Calculated minimum direct gaps for crystals that contain cadmium

The table lists the minimum direct gaps of 8 crystals that contain cadmium, calculated with revPBE in SIESTA 5.4.2. Relaxation of the crystal structures was done first, with PBEsol. The column of mean atomic mass is taken from the formula of each crystal.

```
crystal    structure  mean atomic mass (u)  minimum direct gap (eV)
Cd3TeSeS        P3m1                 95.98                      0.3
Ba2CdAs2      Cmc2_1                107.38                      0.6
GaInCdO4         R3m                 51.56                      0.8
CdGeP2         I-42d                 61.75                      1.1
TiZnCdSe4        I-4                 77.36                      1.4
Mg2CdO3         C2/m                 34.84                      2.4
CdTiO3           R-3                 41.65                      3.2
CdPbS2O6          Pm                 47.97                      3.4
```

A larger minimum direct gap mostly goes with a lower mean atomic mass. Compared with GaInCdO4, TiZnCdSe4 has the larger minimum direct gap (1.4 eV against 0.8 eV) and still the higher mean atomic mass (77.36 u against 51.56 u). Averaged over the 4 crystals that contain oxygen, the minimum direct gap is 2.5 eV, against 0.8 eV for the rest. CdPbS2O6 has the largest minimum direct gap in the table (3.4 eV). The smallest belongs to Cd3TeSeS (0.3 eV).